### Elastic constant C11 and elastic constant C44 across crystals that contain scandium

The table lists the elastic constant C11 and elastic constant C44 of 11 crystals that contain scandium, all calculated with PET-MAD-S 1.6 in UPET.

| crystal | structure | C11 (GPa) | C44 (GPa) |
|---|---|---|---|
| ScAl2GaN4 | P4mm | 506 | 210 |
| ScTaC2 | R-3m | 439 | 176 |
| Sc3ZrN4 | Pm-3m | 455 | 168 |
| Sc2AlInN4 | R3m | 420 | 131 |
| ScRuB | P-62m | 285 | 115 |
| Sc5Al3N8 | P3m1 | 245 | 76 |
| ScHfH4 | R-3m | 190 | 54 |
| Sc2ZnPd | Heusler | 127 | 49 |
| LaSc3 | Fm-3m | 44 | 32 |
| ScInTe2 | R-3m | 67 | 32 |
| ScAlGa2S6 | R3 | 149 | 29 |

The table shows a tendency for the elastic constant C11 to rise along with the elastic constant C44. An exception appears between LaSc3 (elastic constant C44 32 GPa, elastic constant C11 44 GPa) and ScAlGa2S6 (elastic constant C44 29 GPa, elastic constant C11 149 GPa). The elastic constant C44 is higher for LaSc3, but its elastic constant C11 is lower. Of all entries, ScAl2GaN4 has the highest elastic constant C11, 506 GPa, and LaSc3 the lowest, 44 GPa. The mean elastic constant C11 is 406 GPa for the 4 crystals that contain nitrogen and 186 GPa for the remaining ones.